The table lists the maximum atomic spin moment and density of states near the Fermi level of 6 crystals of space group Pm-3n, calculated with r2SCAN in the unnamed plane-wave code. The mean atomic mass is not a result of the calculations. It follows from the chemical formula.

```
crystal  mean atomic mass (u)  max. spin moment of an atom (μB)  DOS within 0.2 eV of the Fermi level (states/eV per atom)
V3Al                       45                               0.5                                                        1.8
V3Cu                       54                               0.4                                                        1.2
Mn3Ga                      59                               3.8                                                        0.4
Mn3Ge                      59                               3.7                                                        0.5
Fe3As                      61                               2.8                                                        0.6
Co3As                      63                               1.7                                                        0.9
```

Crystals with a higher density of states near the Fermi level generally have a smaller maximum atomic spin moment. V3Al departs from this tendency: its density of states near the Fermi level is higher than that of V3Cu (1.8 states/eV per atom against 1.2 states/eV per atom), yet its maximum atomic spin moment is larger (0.5 μB against 0.4 μB). The density of states near the Fermi level ranges from 0.4 states/eV per atom for Mn3Ga to 1.8 states/eV per atom for V3Al.